### Defect formation energy and density of states near the Fermi level computed for point defects in crystals that contain tungsten

The table lists the defect formation energy and density of states near the Fermi level of 13 point defects in crystals that contain tungsten. All values were calculated with r2SCAN in VASP 6.6.1.

\begin{tabular}{lrrrr}
\hline
crystal & crystal structure & defect & defect formation energy (eV) & DOS within 0.4 eV of the Fermi level (states/eV per atom) \\
\hline
W2C & P-31m & H interstitial, cell of 28 atoms & 0.609 & 0.52 \\
WMoN2 & P3m1 & Mo vacancy, cell of 35 atoms & 1.249 & 0.49 \\
Ta4Ru3W & I4/mmm & Ru vacancy (14-fold site), cell of 31 atoms & 1.911 & 0.70 \\
CuPt2W & P4/mmm & W-on-Cu antisite, cell of 32 atoms & 1.385 & 0.51 \\
Ti3WSi8 & Amm2 & Ti vacancy (site 2 of 2), cell of 35 atoms & 1.984 & 0.31 \\
TiIr2WO8 & Immm & O vacancy (next to 2 Ir and 1 W), cell of 23 atoms & 4.169 & 0.26 \\
WMo2C3 & P-6m2 & N interstitial, cell of 25 atoms & 3.841 & 0.17 \\
TiW & P2\_1/m & N interstitial, cell of 33 atoms & -2.848 & 1.02 \\
ZrW2 & cubic Laves & W-on-Zr antisite, cell of 24 atoms & 1.372 & 0.43 \\
WMo7N8 & Pmm2 & N interstitial, cell of 33 atoms & 3.094 & 0.36 \\
W3Mo5N8 & Cm & N vacancy (site 5 of 6), cell of 31 atoms & 2.230 & 0.38 \\
TaWC2 & Pmm2 & C vacancy (next to 4 Ta and 2 W), cell of 31 atoms & 1.267 & 0.47 \\
WP & WC type & P interstitial, cell of 37 atoms & 5.660 & 0.38 \\
\hline
\end{tabular}

Across the table, the defect formation energy is highest for the P interstitial in WP and lowest for the N interstitial in TiW. The two values are 5.660 eV and −2.848 eV. In most cases, a higher defect formation energy goes with a lower density of states near the Fermi level. The Ru vacancy in Ta4Ru3W runs against this tendency when compared with the Mo vacancy in WMoN2. Its defect formation energy is higher, with 1.911 eV as opposed to 1.249 eV. Its density of states near the Fermi level, however, is higher, with 0.70 states/eV per atom as opposed to 0.49 states/eV per atom. Only neutral defects are treated. The reference for the exchanged atoms is the pure elements.